For 12 crystals that contain hafnium, the minimum direct gaps were calculated with PBE using CP2K, and the results are collected in the table below. The crystal structures had been relaxed with PBE+D3(BJ) before these calculations were carried out. Unlike the other columns, the mean atomic mass was not calculated. It is fixed by the formula of each crystal.

| crystal | mean atomic mass (u) | minimum direct gap (eV) |
|---|---|---|
| ZrHfSi2O8 (C2/m) | 37.8 | 2.760 |
| Hf3SnO8 (P-3m1) | 65.2 | 2.365 |
| ZrHfN2Cl2 (R3m) | 61.4 | 2.333 |
| HfTiGe2O8 (Pmm2) | 41.6 | 1.989 |
| ZrHfP2Cl2 (Pm) | 67.1 | 1.854 |
| Hf3SnS8 (P-3m1) | 75.9 | 1.703 |
| HfTiI8 (C2) | 124.2 | 1.026 |
| Hf2SnSe6 (P-3m1) | 105.5 | 1.011 |
| Hf3SnSe8 (P-3m1) | 107.2 | 0.997 |
| HfPtS4 (P2/m) | 83.6 | 0.940 |
| Hf4SeS7 (Pm) | 84.8 | 0.837 |
| Zr4HfSe5S5 (P3m1) | 73.2 | 0.721 |

If the crystals are compared in pairs, the one with the higher mean atomic mass usually has the smaller minimum direct gap. HfTiI8 and Zr4HfSe5S5 go against this tendency. The mean atomic mass is higher for HfTiI8 (124.2 u) than for Zr4HfSe5S5 (73.2 u), whereas the minimum direct gap of HfTiI8, 1.026 eV, is larger than that of Zr4HfSe5S5, 0.721 eV. The mean minimum direct gap is 2.371 eV among the 3 crystals that contain oxygen and 1.269 eV among the remainder. The largest minimum direct gap here is that of ZrHfSi2O8, 2.760 eV, and the smallest is found for Zr4HfSe5S5, 0.721 eV.